The values below were calculated, not measured. They cover ionisation energy, band gap and electron affinity for 12 films with (110) faces and were obtained with LAK in VASP. Before these calculations, the structures had been relaxed with PBE.

| crystal | crystal structure | film | ionisation energy (eV) | band gap (eV) | electron affinity (eV) |
|---|---|---|---|---|---|
| MgO(110) | rock salt | 4.5 Å | 4.720 | 1.682 | 3.038 |
| AlSb(110) | zinc blende | 8.8 Å | 5.057 | 1.148 | 3.909 |
| Na2HgO2(110) | – | 7 Å, Hg at the surface | 5.113 | 2.362 | 2.751 |
| CdTe(110) | zinc blende | 9.3 Å | 5.529 | 1.843 | 3.686 |
| GaP(110) | zinc blende | 5.8 Å | 5.776 | 0.975 | 4.801 |
| GaN(110) | zinc blende | 4.8 Å | 5.806 | 1.522 | 4.284 |
| CdSe(110) | zinc blende | 8.8 Å | 6.098 | 1.887 | 4.211 |
| Cd3Se2S(110) | Cmc2_1 | 12.7 Å | 6.243 | 1.943 | 4.300 |
| NbNO(110) | I4_1md | 9.7 Å | 6.560 | 2.082 | 4.478 |
| NaCl(110) | – | 8 Å, Na at the surface | 6.778 | 5.060 | 1.718 |
| TaAlO4(110) | C2/m | 10.9 Å | 7.338 | 4.317 | 3.021 |
| GdVO4(110) | I4_1/amd | 10.3 Å | 7.793 | 3.095 | 4.697 |

A tendency showed between ionisation energy and band gap: the two mostly rose together. Against this tendency, GaP(110) had a higher ionisation energy than MgO(110) (5.776 eV and 4.720 eV) but a smaller band gap (0.975 eV and 1.682 eV). Likewise, GaN(110) had a higher ionisation energy than Na2HgO2(110) (5.806 eV against 5.113 eV), while the band gap of GaN(110) (1.522 eV) was smaller than that of Na2HgO2(110) (2.362 eV). The highest ionisation energy was found for GdVO4(110), at 7.793 eV. The lowest ionisation energy was that of MgO(110), at 4.720 eV.